# Films with (100) faces: work function and density of states near the Fermi level

Using vdW-DF-cx as implemented in SIESTA 5.4.2, the work function and density of states near the Fermi level of 14 films with (100) faces were calculated. The results are shown below. The calculations start from structures that had been relaxed beforehand with PBEsol.

| crystal | crystal structure | film | work function (eV) | DOS within 0.2 eV of the Fermi level (states/eV per atom) |
|---|---|---|---|---|
| WO2(100) | – | 10 Å, O at the surface | 5.81 | 0.38 |
| PtSi(100) | Pnma | 11.2 Å | 5.02 | 0.27 |
| CoCu(100) | C2/m | 16.2 Å | 4.84 | 0.96 |
| NiIr2Si6(100) | I4/mmm | 5.9 Å | 4.79 | 0.37 |
| VReSi2Sn2(100) | – | 8 Å, Sn at the surface | 4.62 | 0.66 |
| VReSi4(100) | – | 8 Å, Si at the surface | 4.46 | 0.66 |
| BiAs(100) | C2/m | 7.2 Å | 4.29 | 0.21 |
| ZrNiGe2(100) | Pmn2_1 | 5.9 Å | 4.03 | 0.57 |
| LaAl3Au(100) | I4mm | 4.4 Å | 3.84 | 0.60 |
| VGa2ReSi2(100) | – | 8 Å, Ga at the surface | 3.51 | 0.75 |
| BaLa2Si3(100) | – | 7 Å, La at the surface | 3.01 | 1.13 |
| Hf2Si(100) | – | 10 Å, Hf at the surface | 2.65 | 0.67 |
| BaSrSi4(100) | I-4m2 | 9.0 Å | 2.56 | 0.36 |
| CaGa(100) | Cmcm | 7.9 Å | 2.28 | 0.57 |

No clear connection between the density of states near the Fermi level and the work function can be seen among these crystals. With densities of states near the Fermi level of 0.66 states/eV per atom and 0.67 states/eV per atom, VReSi2Sn2(100) and Hf2Si(100) are almost alike in this respect, yet their work functions of 4.62 eV and 2.65 eV are clearly apart. BaLa2Si3(100) shows the highest density of states near the Fermi level in the table (1.13 states/eV per atom), while the lowest belongs to BiAs(100) (0.21 states/eV per atom).